Table of ionisation energy, electron affinity and band gap for films with (001) faces

We ran PBE calculations in GPAW 26.7.0 for 9 films with (001) faces, and the table gives their ionisation energy, electron affinity and band gap. Before these calculations, the structures were relaxed with PBEsol.

| crystal | crystal structure | film | ionisation energy (eV) | electron affinity (eV) | band gap (eV) |
|---|---|---|---|---|---|
| K2MgH2F2(001) | I4/mmm | 13.3 Å | 4.27 | 0.8 | 3.497 |
| Si3Ge(001) | P2/m | 13.4 Å, H-capped | 4.31 | 3.5 | 0.767 |
| AlN(001) | rock salt | 16.2 Å | 4.71 | 1.4 | 3.354 |
| Si(001) | C2/m | 7.9 Å, H-capped | 4.91 | 3.8 | 1.154 |
| Li3Ag2I5(001) | – | 15 Å, Ag at the surface | 4.98 | 3.9 | 1.034 |
| HfO2(001) | rutile | 8.0 Å | 5.21 | 2.0 | 3.211 |
| LiI(001) | – | 15 Å, Li at the surface | 5.86 | 1.5 | 4.408 |
| MgGeO3(001) | C2/c | 10.2 Å | 6.31 | 3.6 | 2.670 |
| TiO2(001) | P2_1/c | 9.9 Å | 7.66 | 5.0 | 2.685 |

Of all entries, LiI(001) has the largest band gap (4.408 eV) and Si3Ge(001) the smallest band gap (0.767 eV). There is a tendency for the electron affinity to be smaller in crystals whose band gap is larger. An exception appears with TiO2(001) (band gap 2.685 eV, electron affinity 5.0 eV) and Si3Ge(001) (band gap 0.767 eV, electron affinity 3.5 eV): the crystal with the larger band gap, TiO2(001), has the larger electron affinity.